This entry covers 12 crystals of space group Pm. Their minimum direct gap and shear modulus come from rVV10 calculations run in the unnamed code.

| crystal | minimum direct gap (eV) | shear modulus (GPa) |
|---|---|---|
| Ag2C2SN2O | 2.188 | 3.7 |
| GeSnTeSe | 0.432 | 12.7 |
| Ge2Sn2TeSe2S | 0.713 | 15.3 |
| GeSnSeS | 0.883 | 16.4 |
| Au2C2SN2O | 1.761 | 5.1 |
| Ge2SeS | 1.183 | 22.2 |
| Cu2C2SN2O | 2.267 | 5.2 |
| ZrTiP2Cl2 | 1.569 | 19.0 |
| WMo3O12 | 2.327 | 46.0 |
| Th2SeS5 | 1.683 | 14.4 |
| BiSbAs2O8 | 3.093 | 26.5 |
| As3PS6 | 0.454 | 12.6 |

In this table, the shear modulus and the minimum direct gap show no clear relation. Looking at the minimum direct gap, GeSnTeSe is at the low end of the table with 0.432 eV and BiSbAs2O8 at the high end with 3.093 eV. The 5 crystals that contain oxygen have a mean minimum direct gap of 2.327 eV, the others one of 0.988 eV. In the series Cu2C2SN2O 2.267 eV, Ag2C2SN2O 2.188 eV, Au2C2SN2O 1.761 eV, only one element changes, moving down its group, and the minimum direct gap goes down at every step.